The following table contains the Young's modulus, transverse speed of sound and Poisson's ratio of 15 crystals of three elements. None of the values are measured. They were obtained from calculations with SevenNet-0 in SevenNet.

| crystal | structure | Young's modulus (GPa) | transverse speed of sound (km/s) | Poisson's ratio |
|---|---|---|---|---|
| Th8Cd3Cu | P422 | 33.2 | 1.042 | 0.4235 |
| AlW2Mo3 | Pm | 60.5 | 1.321 | 0.4592 |
| Sr4Sb2O | I4/mmm | 41.9 | 1.835 | 0.3268 |
| Ba3SiS | Pm-3m | 33.9 | 1.869 | 0.2583 |
| Sc2TeO2 | I4/mmm | 80.3 | 2.469 | 0.3179 |
| HfTa2Si6 | C222 | 163.0 | 2.662 | 0.3273 |
| Al3Co2Ag | Cm | 123.1 | 2.706 | 0.3493 |
| Fe8CoNi3 | P-3m1 | 186.7 | 2.730 | 0.3801 |
| AlRu2Si | P4/mmm | 188.2 | 2.890 | 0.3704 |
| KNiF3 | cubic perovskite | 85.9 | 2.952 | 0.2948 |
| HfNbN2 | P-3m1 | 277.4 | 3.068 | 0.3451 |
| GaHO2 | Pnma | 181.7 | 3.760 | 0.2825 |
| HfTi2N3 | R32 | 319.3 | 3.841 | 0.3084 |
| AlGaO3 | R3m | 217.5 | 4.134 | 0.3066 |
| ScAlN2 | P4/mmm | 356.4 | 5.885 | 0.2558 |

The transverse speed of sound ranges from 1.042 km/s for Th8Cd3Cu to 5.885 km/s for ScAlN2. Crystals with a higher transverse speed of sound tend to have a higher Young's modulus as well, although the relation is not strict. A case that does not fit is that of Ba3SiS and AlW2Mo3. The transverse speed of sound is 1.869 km/s for Ba3SiS and 1.321 km/s for AlW2Mo3, and the Young's modulus is 33.9 GPa and 60.5 GPa, so the crystal with the higher transverse speed of sound here has the lower Young's modulus. Of the crystals listed, 3 contain nitrogen. Their mean transverse speed of sound is 4.265 km/s, while the mean for all others is 2.531 km/s.